# Crystals of space group I-4m2 that contain oxygen and their net spin moment per atom, volume per atom and density

The table below lists the net spin moment per atom, volume per atom and density of 12 crystals of space group I-4m2 that contain oxygen, calculated with PBEsol in VASP.

| crystal | net moment per atom (μB) | volume per atom (Å³) | density (g/cm³) |
|---|---|---|---|
| LiCr4BiO8 | 0.0 | 11.07 | 5.913 |
| TaFeO4 | 0.0 | 12.20 | 6.823 |
| TiFeO4 | 0.0 | 10.77 | 4.310 |
| VSi2BiO8 | 0.1 | 10.97 | 5.603 |
| TiNbSiGeO8 | 0.1 | 10.57 | 4.836 |
| Zn2CuO3 | 0.1 | 11.64 | 5.760 |
| HfVO4 | 0.2 | 12.20 | 6.657 |
| ErAlP2O8 | 0.2 | 10.51 | 5.058 |
| La2Ti3MnO10 | 0.3 | 12.28 | 5.380 |
| LaNdAg2O4 | 0.4 | 15.67 | 7.457 |
| Na2MnCoO4 | 0.5 | 9.66 | 4.809 |
| LaGdAs2O8 | 0.6 | 14.21 | 5.589 |

The density ranges from 4.310 g/cm³ for TiFeO4 up to 7.457 g/cm³ for LaNdAg2O4. In most cases a crystal with a larger volume per atom than another also has a higher density. An exception is La2Ti3MnO10: its volume per atom is larger than that of LiCr4BiO8 (12.28 Å³ against 11.07 Å³), yet its density is lower (5.380 g/cm³ against 5.913 g/cm³). The density of a crystal equals its mean atomic mass over its volume per atom. If these are in u and Å³, a factor of 1.6605 converts the ratio to g/cm³.